## Table of work function, density of states near the Fermi level and maximum atomic spin moment for films that contain cobalt

The table below lists the work function, density of states near the Fermi level and maximum atomic spin moment of 6 films that contain cobalt, calculated with vdW-DF-cx in VASP 6.6.1. The crystal structures were relaxed beforehand with PBEsol.

\begin{tabular}{lrrrrr}
\hline
crystal & crystal structure & film & work function (eV) & DOS within 0.2 eV of the Fermi level (states/eV per atom) & max. spin moment of an atom (μB) \\
\hline
CoRu(0001) & – & 8 Å, Co at the surface & 4.8 & 1.36 & 1.5 \\
FeCo(110) & CsCl type & 9.9 Å & 5.0 & 0.69 & 2.8 \\
FeCo2Ni(110) & P4/mmm & 3.5 Å & 4.8 & 1.37 & 2.9 \\
MnCoGe2(100) & C2/m & 5.5 Å & 4.4 & 0.62 & 3.2 \\
CaCo2As2(101) & I4/mmm & 11.0 Å & 4.7 & 0.70 & 0.2 \\
AlCo(11-20) & R-3m & 9.4 Å & 4.3 & 0.98 & 1.0 \\
\hline
\end{tabular}

FeCo2Ni(110) tops the table for density of states near the Fermi level with 1.37 states/eV per atom, while MnCoGe2(100) comes last with 0.62 states/eV per atom. Sorting by density of states near the Fermi level does not bring the maximum atomic spin moment into any recognisable order. FeCo(110) and CaCo2As2(101) have almost the same density of states near the Fermi level (0.69 states/eV per atom and 0.70 states/eV per atom) but clearly different values of maximum atomic spin moment (2.8 μB and 0.2 μB).